Log entry, crystals that contain oxygen: maximum atomic spin moment and formation energy

This table holds the maximum atomic spin moment and formation energy for 13 crystals that contain oxygen. None of it is measured: the numbers were computed with PBEsol, using Quantum ESPRESSO 7.5. Unlike the other columns, the mean atomic mass is simply worked out from the formula.

| crystal | structure | max. spin moment of an atom (μB) | formation energy (eV/atom) | mean atomic mass (u) |
|---|---|---|---|---|
| Hf2TiNbO8 | Cmmm | 0.3 | -3.1971 | 52 |
| SrTi2B2O7 | R32 | 0.6 | -2.6862 | 26 |
| Sr2NbRuO6 | P4/mbm | 0.7 | -2.4977 | 47 |
| Zr2HfVO8 | Amm2 | 0.8 | -3.1633 | 45 |
| ZrVO4 | P-4m2 | 0.9 | -2.7845 | 34 |
| VWO4 | Cmmm | 0.9 | -2.2282 | 50 |
| Na2HfVO4 | P4/mmm | 1.6 | -2.1370 | 42 |
| Mn4ZnCuO8 | F-43m | 1.9 | -1.5629 | 34 |
| Mg2TiMnPt2O8 | C2/m | 3.0 | -1.7583 | 48 |
| MgMn2O4 | Fddd | 3.1 | -2.0251 | 28 |
| CaTiFe2O6 | R3 | 3.4 | -2.2427 | 30 |
| MnZnCd2O4 | P3m1 | 3.7 | -1.1523 | 51 |
| Nb2MnO6 | P4_2/mnm | 3.8 | -2.4658 | 37 |

- The maximum atomic spin moment ranges from 0.3 μB for Hf2TiNbO8 up to 3.8 μB for Nb2MnO6.
- The maximum atomic spin moment and the formation energy mostly rise together here, with a few crystals out of step.
- An exception to watch for is Nb2MnO6. Its maximum atomic spin moment of 3.8 μB is above the 1.9 μB of Mn4ZnCuO8, and still its formation energy (-2.4658 eV/atom) is lower than that of Mn4ZnCuO8 (-1.5629 eV/atom).
- The mean maximum atomic spin moment is 3.1 μB among the 5 crystals that contain manganese and 1.1 μB among the rest.